### Summary of quasiparticle mass enhancement and Sommerfeld coefficient for crystals of space group Im-3m

The table lists the quasiparticle mass enhancement and Sommerfeld coefficient of 19 crystals of space group Im-3m, calculated with PBEsol+DMFT in w2dynamics 1.1.5 on the bands of Quantum ESPRESSO 7.5. Structural relaxation had been done separately, with r2SCAN. DMFT describes the paramagnet at 600 K. The mean atomic mass was not a calculated result but followed from the formula.

| crystal | mass enhancement | mean atomic mass (u) | Sommerfeld coefficient γ (mJ/(K²·mol of atoms)) |
|---|---|---|---|
| Ti3NbAl12 | 1.12 | 35 | 1.8 |
| V7Cu | 1.40 | 53 | 3.9 |
| V7Rh | 1.31 | 57 | 3.9 |
| AlNi4Ge3 | 1.15 | 60 | 1.1 |
| TiNi4Ge3 | 1.28 | 63 | 2.7 |
| GaNi4Ge3 | 1.17 | 65 | 1.1 |
| MnGa4 | 1.72 | 67 | 3.8 |
| V7Pt | 1.30 | 69 | 2.3 |
| HfV3Co4 | 2.28 | 71 | 13.1 |
| InNi4Ge3 | 1.19 | 71 | 1.3 |
| Ga4Co3Ir | 1.58 | 81 | 2.5 |
| V3Rh12Sb | 1.19 | 94 | 1.8 |
| Hf3VCo4 | 2.40 | 103 | 10.2 |
| VRh12Sb3 | 1.16 | 103 | 1.3 |
| MnGa4Ir3 | 2.18 | 114 | 3.8 |
| Ga4FeIr3 | 1.20 | 114 | 0.7 |
| Ga4NiIr3 | 1.08 | 114 | 1.3 |
| Ti3W5 | 1.06 | 133 | 3.6 |
| Nb3W5 | 1.02 | 150 | 1.1 |

- On the whole, the quasiparticle mass enhancement rose with the Sommerfeld coefficient, though not in every case.
- This did not hold for Ti3W5 and Ga4FeIr3. Ti3W5 had a larger Sommerfeld coefficient (3.6 mJ/(K²·mol of atoms), against 0.7 mJ/(K²·mol of atoms) for Ga4FeIr3), and yet its quasiparticle mass enhancement was smaller: 1.06 against 1.20.
- HfV3Co4 had the largest Sommerfeld coefficient, 13.1 mJ/(K²·mol of atoms), and Ga4FeIr3 the smallest, 0.7 mJ/(K²·mol of atoms).
- For the crystals that contain cobalt, 3 in all, the mean Sommerfeld coefficient came to 8.6 mJ/(K²·mol of atoms). The others averaged 2.2 mJ/(K²·mol of atoms).